Electron affinity and band gap of films with (010) faces that contain sulfur

This table holds calculated electron affinity and band gap for 8 films with (010) faces that contain sulfur. The method was LDA, and the program was VASP 6.6.1. The structures used here had been relaxed with PBE.

| crystal | crystal structure | film | electron affinity (eV) | band gap (eV) |
|---|---|---|---|---|
| Cu2GeS3(010) | Cc | 11.3 Å | 5.0 | 0.3 |
| Ge4SnTe4S(010) | Cm | 6.3 Å | 4.5 | 0.6 |
| Ge5Te4S(010) | Cm | 8.3 Å | 4.3 | 0.8 |
| Ge2TeS(010) | Cm | 4.0 Å | 4.2 | 1.0 |
| GeSnS2(010) | Cm | 7.9 Å | 4.0 | 1.0 |
| ScInS3(010) | Cm | 7.6 Å | 5.2 | 1.4 |
| Zn2CdSe2S(010) | Cm | 6.1 Å | 4.3 | 1.7 |
| Cd4SeS3(010) | Cm | 6.4 Å | 4.5 | 1.8 |

Of all entries, ScInS3(010) has the largest electron affinity (5.2 eV) and GeSnS2(010) the smallest (4.0 eV). The table shows no clear tendency connecting band gap with electron affinity.